Films with (111) faces compared by electron affinity, ionisation energy and minimum direct gap

For 15 films with (111) faces, the electron affinity, ionisation energy and minimum direct gap below were calculated with LDA in Quantum ESPRESSO 7.5.

```
crystal,crystal structure,film,electron affinity (eV),ionisation energy (eV),minimum direct gap (eV)
Ge(111),diamond,"16.3 Å, H-capped",4.19,4.46,0.27
Ag2O(111),Pn-3m,10.7 Å,4.84,5.28,0.44
Cu2O(111),Pn-3m,12.1 Å,4.47,5.06,0.59
Ag6SO2(111),–,"8 Å, S at the surface",4.60,5.61,1.01
Ag6SeO2(111),–,"8 Å, Se at the surface",4.50,5.47,1.09
CsAgGeCl6(111),–,"11 Å, Ag at the surface",6.00,7.41,1.41
CsLiGeCl6(111),–,"11 Å, Li at the surface",6.07,7.83,1.76
K2Se(111),antifluorite,12.9 Å,1.57,3.61,2.13
Na2Te(111),antifluorite,4.1 Å,2.16,4.37,2.21
K2S(111),antifluorite,8.3 Å,1.37,3.50,2.26
Cs2GeCl6(111),Fm-3m,5.7 Å,4.41,6.73,2.32
Cs2TeCl6(111),Fm-3m,17.4 Å,3.86,6.23,2.46
C(111),diamond,"10.3 Å, H-capped",1.04,3.86,2.82
PbF2(111),fluorite,17.0 Å,2.62,6.67,4.16
CaF2(111),fluorite,9.2 Å,1.54,8.42,7.08
```

Where the minimum direct gap is larger, the electron affinity is mostly smaller. One exception: CsLiGeCl6(111) has a larger minimum direct gap than Ge(111) (1.76 eV against 0.27 eV), while its electron affinity is larger (6.07 eV against 4.19 eV).